The table gives calculated mean nearest-neighbour distance and surface energy for 7 films that contain mercury. The calculations were done in SevenNet at the SevenNet-l3i5 level.

\begin{tabular}{lrrrr}
\hline
crystal & crystal structure & film & mean nearest-neighbour distance (Å) & surface energy (J/m²) \\
\hline
ZnHgO2(110) & Cmmm & 12.2 Å & 2.03 & 0.21 \\
Zn4HgTeSe4(100) & Imm2 & 6.3 Å & 2.49 & 0.29 \\
CdHgS2(11-20) & P3m1 & 8.4 Å & 2.52 & 0.21 \\
Hg3TeSeS(11-20) & P3m1 & 6.7 Å & 2.64 & 0.11 \\
HgSe(110) & zinc blende & 6.6 Å & 2.66 & 0.15 \\
MgHgTeSe(11-20) & R3m & 8.9 Å & 2.67 & 0.19 \\
ZnCdHgTe3(010) & Imm2 & 9.0 Å & 2.73 & 0.14 \\
\hline
\end{tabular}

Most of the time, the crystals whose mean nearest-neighbour distance is larger are the ones whose surface energy is lower. MgHgTeSe(11-20) and Hg3TeSeS(11-20) depart from this pattern. The mean nearest-neighbour distance is larger for MgHgTeSe(11-20) (2.67 Å) than for Hg3TeSeS(11-20) (2.64 Å), yet the surface energy of MgHgTeSe(11-20), at 0.19 J/m², is higher than the 0.11 J/m² found for Hg3TeSeS(11-20). Of all the crystals in the table, ZnCdHgTe3(010) has the largest mean nearest-neighbour distance (2.73 Å) and ZnHgO2(110) the smallest (2.03 Å).